### Calculated values of band gaps: crystals that contain silicon

The table lists the band gaps of 10 crystals that contain silicon, calculated with LDA in GPAW 26.7.0 with local orbitals. The crystal structures were relaxed beforehand with PBE. The mean atomic mass is not a calculated result but follows directly from the formula. The band gaps here come from LDA, which usually underestimates them compared with measurement.

```json
[
  {"crystal": "Y2SiGeO7", "structure": "Cm", "mean atomic mass (u)": 36, "band gap (eV)": 4.18},
  {"crystal": "Si4Ge3C", "structure": "Pm", "mean atomic mass (u)": 43, "band gap (eV)": 0.00},
  {"crystal": "SiO2", "structure": "P4_32_12", "mean atomic mass (u)": 20, "band gap (eV)": 5.86},
  {"crystal": "Si4GeC3", "structure": "Pm", "mean atomic mass (u)": 28, "band gap (eV)": 0.00},
  {"crystal": "Si2GeC", "structure": "Ama2", "mean atomic mass (u)": 35, "band gap (eV)": 0.00},
  {"crystal": "SiC", "structure": "Ama2", "mean atomic mass (u)": 20, "band gap (eV)": 0.00},
  {"crystal": "HfSiO4", "structure": "F-43m", "mean atomic mass (u)": 45, "band gap (eV)": 4.92},
  {"crystal": "SiO2", "structure": "Pna2_1", "mean atomic mass (u)": 20, "band gap (eV)": 6.09},
  {"crystal": "SiGe", "structure": "Ama2", "mean atomic mass (u)": 50, "band gap (eV)": 0.37},
  {"crystal": "CoSi2", "structure": "fluorite", "mean atomic mass (u)": 38, "band gap (eV)": 0.00}
]
```

Among the 4 crystals that contain oxygen, the band gap averages 5.26 eV. Among the remaining crystals it averages 0.06 eV. In this table there is no clear relation between the band gap and the mean atomic mass.